Table of work function and density of states near the Fermi level for single layers

The work function and density of states near the Fermi level given below were computed for 17 single layers at the optB86b-vdW level, with VASP 6.6.1 used for all runs. All structures were relaxed with PBE+D3(BJ) before these calculations were carried out.

```
crystal    work function (eV)  DOS within 0.2 eV of the Fermi level (states/eV per atom)
NbSe2                     5.7                                                      0.889
TaS2                      6.1                                                      0.752
VTe2                      4.7                                                      0.699
TiCl3                     5.3                                                      0.693
VSbSe4                    5.5                                                      0.686
TaSe2                     4.8                                                      0.618
ReMoS4                    4.7                                                      0.506
HfNbSe4                   5.1                                                      0.439
TaSnSe4                   5.4                                                      0.428
MoSnS4                    6.0                                                      0.361
Zr3TaSe8                  5.2                                                      0.323
TaW3S8                    5.8                                                      0.309
TiSe2                     5.4                                                      0.306
YCBr                      4.7                                                      0.268
TiSnSe2S2                 6.0                                                      0.221
HfSnSe4                   6.0                                                      0.198
WMoTe4                    4.6                                                      0.198
```

The values of work function show no clear dependence on density of states near the Fermi level here. The 4 crystals that contain tin have a mean density of states near the Fermi level of 0.302 states/eV per atom. For the remaining crystals it is 0.514 states/eV per atom.